For 10 point defects in crystals that contain cadmium I ran PBE calculations in VASP. The table shows the resulting maximum gap near the Fermi level, substitution energy, change in volume per atom and distance to the site's neighbours.

| crystal | crystal structure | defect | max. gap near the Fermi level (eV) | substitution energy (eV) | change in volume (%) | mean distance to neighbours (Å) |
|---|---|---|---|---|---|---|
| Cd2TeSe | P-4m2 | I-doped, cell of 32 atoms | 0.44 | 0.628 | 2.840 | 3.122 |
| CdHgTeS | P2 | Bi-doped, cell of 24 atoms | 0.23 | 1.090 | 0.173 | 2.967 |
| Cd5Te4Se | Cm | Sb-doped, cell of 30 atoms | 0.37 | 1.592 | -0.177 | 2.785 |
| CdZnS2 | P-4m2 | Bi-doped, −1.5% biaxial strain in the (001) plane, cell of 32 atoms | 1.42 | 2.581 | 2.128 | 2.766 |
| Zn2CdSeS2 | Imm2 | Cl-doped, cell of 30 atoms | 1.14 | 0.736 | 1.267 | 2.687 |
| ZnCdSeS | P3m1 | In-doped, cell of 32 atoms | 0.72 | 0.801 | 1.045 | 2.619 |
| Lu2CdS4 | spinel | Ag-doped, cell of 28 atoms | 1.22 | 1.908 | -0.552 | 2.561 |
| ZnCd2SeS2 | P3m1 | Ga-doped, cell of 24 atoms | 0.26 | 0.852 | 1.671 | 2.543 |
| CdCu2GeS4 | Pmn2_1 | P-doped, cell of 32 atoms | 0.34 | 1.124 | 0.168 | 2.323 |
| Ga2CdO4 | spinel | Al-doped, cell of 28 atoms | 1.66 | -2.783 | -1.181 | 1.964 |

Of all the entries, Bi-doped CdZnS2 comes out with the highest substitution energy (2.581 eV), while the lowest substitution energy belongs to Al-doped Ga2CdO4 (-2.783 eV). The distance to the site's neighbours tells you little about the substitution energy in this table. I don't see a consistent pattern. The mean substitution energy is 1.299 eV among the 7 crystals that contain sulfur, against -0.188 eV among those that don't. The defects are neutral, and their energies refer to atoms exchanged with the pure elements.